**Formation energies for crystals of space group Imma**

This table holds calculated formation energies for 11 crystals of space group Imma. The method is PBE, and the program is GPAW 26.7.0. Mean atomic masses are fixed by the formulas and need no calculation.

```
crystal	formation energy (eV/atom)	mean atomic mass (u)
GeSnBi2O7	-1.427	65.57
Zr3TiN2	-1.241	58.26
Fe3Co2Pt	-0.059	80.08
LuInSn	-0.178	136.17
LaAlRu	-0.428	88.99
PtSnSe4	-0.378	104.95
LuAlSn	-0.311	106.89
LuGaSn	-0.311	121.13
CrFeCoO4	-1.316	32.97
NbMo	-0.118	94.43
ZnGeH6	0.318	18.01
```

The formation energy is highest for ZnGeH6, at 0.318 eV/atom, and lowest for GeSnBi2O7, at −1.427 eV/atom. No clear link between mean atomic mass and formation energy appears here.